## The lattice parameter a and density of states near the Fermi level of crystals of space group P-3m1

We calculated the lattice parameter a and density of states near the Fermi level of 7 crystals of space group P-3m1 using r2SCAN+D3(BJ) as implemented in the unnamed code. The table below collects the values.

| crystal | a (Å) | DOS within 0.2 eV of the Fermi level (states/eV per atom) |
|---|---|---|
| WMoN2 | 2.8289 | 0.421 |
| Ti3CN2 | 3.0029 | 0.371 |
| Sc2VN3 | 3.0590 | 0.273 |
| Hf3CN2 | 3.2239 | 0.248 |
| Zr3CN2 | 3.2666 | 0.285 |
| ZrSnTe4 | 4.0500 | 0.250 |
| Sb2Te | 4.3079 | 0.072 |

Where the lattice parameter a was larger, the density of states near the Fermi level was usually lower. A counterexample came from Zr3CN2 and Sc2VN3: with 3.2666 Å the lattice parameter a of Zr3CN2 was larger than the 3.0590 Å of Sc2VN3, but its density of states near the Fermi level of 0.285 states/eV per atom was higher than 0.273 states/eV per atom. Where only one element changed, moving down its group, the density of states near the Fermi level went down steadily: Ti3CN2 0.371 states/eV per atom, Zr3CN2 0.285 states/eV per atom, Hf3CN2 0.248 states/eV per atom.